Calculated basal-plane lattice thermal conductivity at 300 K, elastic constant C33 and elastic constant C13 for crystals of four elements

We start from 8 crystals of four elements. For each of them the table gives the basal-plane lattice thermal conductivity at 300 K, elastic constant C33 and elastic constant C13, calculated at the PBEsol level with VASP.

| crystal | basal-plane lattice thermal conductivity at 300 K (W/(m K)) | C33 (GPa) | C13 (GPa) |
|---|---|---|---|
| ScAl2Ga3N6 (P-4m2) | 76.7 | 253 | 146.5 |
| YSc2InN4 (R-3m) | 10.8 | 369 | 98.6 |
| CaCdC2O6 (R-3) | 3.7 | 92 | 68.1 |
| GaB2SbAs2 (I-4m2) | 66.6 | 183 | 61.0 |
| MgZn2Te2Se (I-4m2) | 8.1 | 68 | 40.2 |
| Cd5TeSeS3 (R3m) | 3.8 | 86 | 38.9 |
| Ga2InBi2As (I-4m2) | 2.8 | 65 | 35.9 |
| Mg2ZnCd2Te5 (R3m) | 4.7 | 68 | 27.5 |

Crystals with a higher elastic constant C13 mostly have a higher elastic constant C33 as well, although this is a tendency rather than a strict rule. The tendency does not hold for ScAl2Ga3N6 and YSc2InN4. The elastic constant C13 of ScAl2Ga3N6 is higher, 146.5 GPa against 98.6 GPa, but its elastic constant C33, 253 GPa, is lower than that of YSc2InN4, 369 GPa. If we take only the 3 crystals that contain tellurium, we find a mean elastic constant C13 of 35.5 GPa, compared with 82.0 GPa for all others. The elastic constant C13 ranges from 27.5 GPa for Mg2ZnCd2Te5 to 146.5 GPa for ScAl2Ga3N6.